# Computed minimum optical phonon frequency and formation energy for a set of crystals of space group P3m1 that contain phosphorus

The table below collects the minimum optical phonon frequency and formation energy for 18 crystals of space group P3m1 that contain phosphorus. Every value comes from an r2SCAN calculation carried out in the unnamed plane-wave code.

| crystal | min. optical phonon at Γ (cm⁻¹) | formation energy (eV/atom) |
|---|---|---|
| GaBPN | 165.45 | −0.50 |
| Al2PN | 159.07 | −0.81 |
| InBPN | 134.69 | −0.24 |
| Al4PN3 | 111.49 | −1.14 |
| In2PN | 61.74 | −0.04 |
| Al2Ga4P3N3 | 58.82 | −0.55 |
| AlInSbP | 55.88 | −0.26 |
| AlGaBiP | 55.28 | −0.21 |
| AlGa2InP4 | 54.61 | −0.51 |
| AlGa2P3 | 54.21 | −0.60 |
| Al6As5P | 48.03 | −0.64 |
| In3AsP2 | 44.65 | −0.38 |
| Ga6As5P | 41.05 | −0.45 |
| Ga6Sb2AsP3 | 36.27 | −0.34 |
| AlIn2Sb2P | 35.37 | −0.29 |
| In4SbAs2P | 31.36 | −0.31 |
| In6As5P | 29.22 | −0.38 |
| In6Sb2AsP3 | 25.86 | −0.28 |

- There is no evident connection between the formation energy and the minimum optical phonon frequency of the crystals listed here.
- Among the crystals listed, the highest formation energy belongs to In2PN (−0.04 eV/atom) and the lowest formation energy to Al4PN3 (−1.14 eV/atom).
- Taken together, the 9 crystals in the table that contain indium reach a mean formation energy of −0.30 eV/atom, while the others average −0.58 eV/atom.